Calculated values of volumes per atom for crystals of four elements

For 10 crystals of four elements, the table gives the volumes per atom as we calculate them with LDA, using SIESTA. The formula alone gives the mean atomic mass, so this column is not a calculated result.

| crystal | structure | volume per atom (Å³) | mean atomic mass (u) |
|---|---|---|---|
| NiPd2PtGe4 | Pm | 15.1 | 94.64 |
| Ba2ScTaO6 | P4/mmm | 13.5 | 59.66 |
| Cd5Te2SeS2 | R3m | 27.6 | 96.03 |
| MgZnCd2O4 | P3m1 | 13.4 | 47.31 |
| AlB6SbN6 | Fmm2 | 11.0 | 21.26 |
| ZrNbPb2O6 | P4/mmm | 13.5 | 69.45 |
| ZrSnTeS3 | P3m1 | 23.4 | 72.29 |
| NbMoSe2S2 | P-6m2 | 18.9 | 68.49 |
| ZrHf2TiO8 | Imm2 | 11.7 | 52.01 |
| ZnCdSnO4 | Imma | 12.5 | 51.50 |

In most cases, a higher mean atomic mass goes with a larger volume per atom. The tendency does not hold for ZrHf2TiO8 and MgZnCd2O4. Although ZrHf2TiO8 has the higher mean atomic mass of the two, 52.01 u against 47.31 u, its volume per atom of 11.7 Å³ is smaller than the 13.4 Å³ of MgZnCd2O4.